## Table of maximum gap near the Fermi level and maximum atomic spin moment for point defects in crystals that contain oxygen

Below are 8 point defects in crystals that contain oxygen with their maximum gap near the Fermi level and maximum atomic spin moment. The values come from HSE06+D3(BJ) calculations run in VASP 6.6.1. The crystal structures were relaxed beforehand with PBEsol.

\begin{tabular}{lrrrr}
\hline
crystal & crystal structure & defect & max. gap near the Fermi level (eV) & max. spin moment of an atom (μB) \\
\hline
InAgO2 & R-3m & 14.3\% Mg & 1.657 & 0.102 \\
AlAgO2 & P6\_3/mmc & Cd-doped, cell of 32 atoms & 2.150 & 0.130 \\
Gd2SeO2 & P-3m1 & 25\% F & 2.623 & 6.841 \\
Si2GeO6 & C2 & Ga-doped, cell of 36 atoms & 5.829 & 0.206 \\
Al3GaO6 & R3 & Pb-doped, cell of 40 atoms & 2.515 & 0.310 \\
MgZnO2 & R-3m & Mg vacancy, cell of 27 atoms & 3.953 & 0.196 \\
ZnAl4CdO8 & Cm & Al vacancy (site 2 of 4), cell of 27 atoms & 2.335 & 0.480 \\
ZnCdO2 & P3m1 & Ag-doped, cell of 32 atoms & 0.381 & 0.290 \\
\hline
\end{tabular}

The maximum gap near the Fermi level is largest for Ga-doped Si2GeO6, at 5.829 eV, and smallest for Ag-doped ZnCdO2, at 0.381 eV. The maximum atomic spin moment does not follow the maximum gap near the Fermi level in any consistent way here.